**Comparing density, volume per atom and maximum zone-centre phonon frequency without LO shift across crystals that contain fluorine**

For 7 crystals that contain fluorine, we compute the density, volume per atom and maximum zone-centre phonon frequency without LO shift with PET-MAD-S 1.6, using UPET 0.3.1, and collect the results in the table below.

<table>
<tr><th>crystal</th><th>structure</th><th>density (g/cm³)</th><th>volume per atom (Å³)</th><th>max. phonon at Γ, no LO shift (cm⁻¹)</th></tr>
<tr><td>SrCaF4</td><td>P4/mmm</td><td>3.80</td><td>14.8</td><td>370.60</td></tr>
<tr><td>AgF</td><td>rock salt</td><td>7.06</td><td>14.9</td><td>201.62</td></tr>
<tr><td>Ca3PbF8</td><td>Cmmm</td><td>4.58</td><td>14.5</td><td>369.65</td></tr>
<tr><td>Ag4AsF</td><td>R-3m</td><td>8.40</td><td>17.3</td><td>309.62</td></tr>
<tr><td>ZnCd2F6</td><td>Immm</td><td>6.16</td><td>12.1</td><td>418.64</td></tr>
<tr><td>TaTlF8</td><td>Amm2</td><td>6.62</td><td>13.5</td><td>709.08</td></tr>
<tr><td>CsAgF2</td><td>P4/mmm</td><td>5.45</td><td>21.2</td><td>290.11</td></tr>
</table>

Most crystals follow one pattern here: the larger the volume per atom, the lower the maximum zone-centre phonon frequency without LO shift. The trend breaks for SrCaF4 and Ca3PbF8. Although the volume per atom of SrCaF4 is larger (14.8 Å³, compared with 14.5 Å³ for Ca3PbF8), the maximum zone-centre phonon frequency without LO shift of SrCaF4 is higher (370.60 cm⁻¹, compared with 369.65 cm⁻¹). Of all the crystals here, TaTlF8 shows the highest maximum zone-centre phonon frequency without LO shift, at 709.08 cm⁻¹, while AgF shows the lowest maximum zone-centre phonon frequency without LO shift, at 201.62 cm⁻¹.